Calculated formation energy and transverse speed of sound for crystals that contain lutetium

Here are 12 crystals that contain lutetium with their formation energy and transverse speed of sound. The values come from PBEsol calculations run in VASP.

| crystal | structure | formation energy (eV/atom) | transverse speed of sound (km/s) |
|---|---|---|---|
| LuYMgOs | F-43m | −0.1605 | 1.8 |
| LuNi2Sn | Heusler | −0.5435 | 2.1 |
| LuYO3 | C2/m | −3.6086 | 2.5 |
| LuYO3 | P-3m1 | −3.7016 | 2.5 |
| La3LuS4 | Pm-3m | −2.1029 | 2.6 |
| Lu2NbAlO7 | Cm | −3.2423 | 2.7 |
| LuNi2B2C | I4/mmm | −0.5357 | 3.0 |
| LuYO3 | R3c | −3.7184 | 3.1 |
| LuScGa2O6 | P-3m1 | −2.8461 | 3.5 |
| LuYSc2O6 | R3 | −3.5579 | 3.5 |
| LuYP2O8 | I-4m2 | −3.1310 | 3.5 |
| Lu2ScInN4 | I-4m2 | −1.4210 | 3.7 |

Of all the crystals listed, Lu2ScInN4 has the highest transverse speed of sound and LuYMgOs the lowest transverse speed of sound: 3.7 km/s and 1.8 km/s, respectively. Comparing the transverse speed of sound with the formation energy across the table, there is no clear pattern. Taking the 3 crystals that contain scandium as one group, their mean transverse speed of sound is 3.6 km/s, while the other crystals average 2.6 km/s.